A table of crystals of space group Cm that contain antimony with their band gap and formation energy

We calculated the band gap and formation energy for 7 crystals of space group Cm that contain antimony with r2SCAN in GPAW 26.7.0. The results are given in the table.

| crystal | band gap (eV) | formation energy (eV/atom) |
|---|---|---|
| Al8In2Sb2As3P5 | 0.8 | -0.53 |
| Al4In2Sb3As3 | 0.7 | -0.38 |
| AlGa3In2Sb2As4 | 0.3 | -0.36 |
| ScAl2GaSb4 | 1.0 | -0.32 |
| AlIn5Sb6 | 0.3 | -0.25 |
| GaGe2SbTe5 | 0.2 | -0.08 |
| InB4Sb5 | 0.0 | 0.34 |

Crystals with a higher formation energy mostly had a smaller band gap, though the tendency was not strict. For ScAl2GaSb4 compared with Al4In2Sb3As3, the tendency was reversed. The formation energy was -0.32 eV/atom against -0.38 eV/atom, while the band gap was 1.0 eV against 0.7 eV, so ScAl2GaSb4 had the higher formation energy and still the larger band gap. Reading down the column, we found the largest band gap for ScAl2GaSb4 (1.0 eV) and the smallest band gap for InB4Sb5 (0.0 eV).

The calculations said nothing about whether every one of these crystals can be synthesised. Some are known only as predictions.